Below are the minimum optical phonon frequency, mean nearest-neighbour distance and density of 14 crystals that contain oxygen. Every value was computed with MACE-MPA-0 using MACE.

```json
[
  {"crystal": "LaB3O6 (C2)", "min. optical phonon at Γ (cm⁻¹)": 77.60, "mean nearest-neighbour distance (Å)": 1.481, "density (g/cm³)": 3.61},
  {"crystal": "Si3CO8 (P1)", "min. optical phonon at Γ (cm⁻¹)": 95.81, "mean nearest-neighbour distance (Å)": 1.531, "density (g/cm³)": 2.11},
  {"crystal": "LuScV2O8 (I-4m2)", "min. optical phonon at Γ (cm⁻¹)": 101.98, "mean nearest-neighbour distance (Å)": 1.818, "density (g/cm³)": 4.88},
  {"crystal": "ScTaO4 (Pnc2)", "min. optical phonon at Γ (cm⁻¹)": 123.55, "mean nearest-neighbour distance (Å)": 1.964, "density (g/cm³)": 6.71},
  {"crystal": "LuHfAlO5 (Amm2)", "min. optical phonon at Γ (cm⁻¹)": -69.98, "mean nearest-neighbour distance (Å)": 1.990, "density (g/cm³)": 7.22},
  {"crystal": "TiAlBi2O6 (I4/m)", "min. optical phonon at Γ (cm⁻¹)": -59.46, "mean nearest-neighbour distance (Å)": 2.048, "density (g/cm³)": 8.41},
  {"crystal": "MgPd4O8 (R-3m)", "min. optical phonon at Γ (cm⁻¹)": -115.41, "mean nearest-neighbour distance (Å)": 2.073, "density (g/cm³)": 5.70},
  {"crystal": "BaZr2SnO6 (Amm2)", "min. optical phonon at Γ (cm⁻¹)": -86.65, "mean nearest-neighbour distance (Å)": 2.160, "density (g/cm³)": 5.79},
  {"crystal": "RuPbO3 (cubic perovskite)", "min. optical phonon at Γ (cm⁻¹)": -52.18, "mean nearest-neighbour distance (Å)": 2.168, "density (g/cm³)": 9.21},
  {"crystal": "SrLaAgTeO6 (F-43m)", "min. optical phonon at Γ (cm⁻¹)": -243.21, "mean nearest-neighbour distance (Å)": 2.172, "density (g/cm³)": 6.33},
  {"crystal": "CaZrO3 (I4/mcm)", "min. optical phonon at Γ (cm⁻¹)": -169.61, "mean nearest-neighbour distance (Å)": 2.183, "density (g/cm³)": 4.35},
  {"crystal": "Ba3Ta2SnO9 (P6_3/mmc)", "min. optical phonon at Γ (cm⁻¹)": -119.74, "mean nearest-neighbour distance (Å)": 2.189, "density (g/cm³)": 6.77},
  {"crystal": "K2MgSnO4 (F-43m)", "min. optical phonon at Γ (cm⁻¹)": -168.40, "mean nearest-neighbour distance (Å)": 2.367, "density (g/cm³)": 2.66},
  {"crystal": "Na2La2SeO3 (Imm2)", "min. optical phonon at Γ (cm⁻¹)": 56.80, "mean nearest-neighbour distance (Å)": 2.441, "density (g/cm³)": 4.21}
]
```

The mean nearest-neighbour distance and the minimum optical phonon frequency run roughly against each other in this table, in that a larger mean nearest-neighbour distance usually comes with a lower minimum optical phonon frequency. Comparing Na2La2SeO3 and MgPd4O8 shows an exception. The mean nearest-neighbour distance is larger for Na2La2SeO3 (2.441 Å) than for MgPd4O8 (2.073 Å). The minimum optical phonon frequency, however, is higher for Na2La2SeO3 (56.80 cm⁻¹) than for MgPd4O8 (-115.41 cm⁻¹). Of the crystals in the table, 3 contain tin. Their mean minimum optical phonon frequency is -124.93 cm⁻¹, while that of the others is -23.10 cm⁻¹. The minimum optical phonon frequency is highest for ScTaO4 and lowest for SrLaAgTeO6, at 123.55 cm⁻¹ and -243.21 cm⁻¹ respectively. The mean nearest-neighbour distance of BaZr2SnO6 and of SrLaAgTeO6 is nearly identical, at 2.160 Å and 2.172 Å, yet the minimum optical phonon frequency is -86.65 cm⁻¹ for BaZr2SnO6 and -243.21 cm⁻¹ for SrLaAgTeO6. A negative entry in this phonon table marks an imaginary frequency, and a structure with one is not stable in the form given. These results say nothing about whether every crystal here can actually be made. Some are known only from calculations.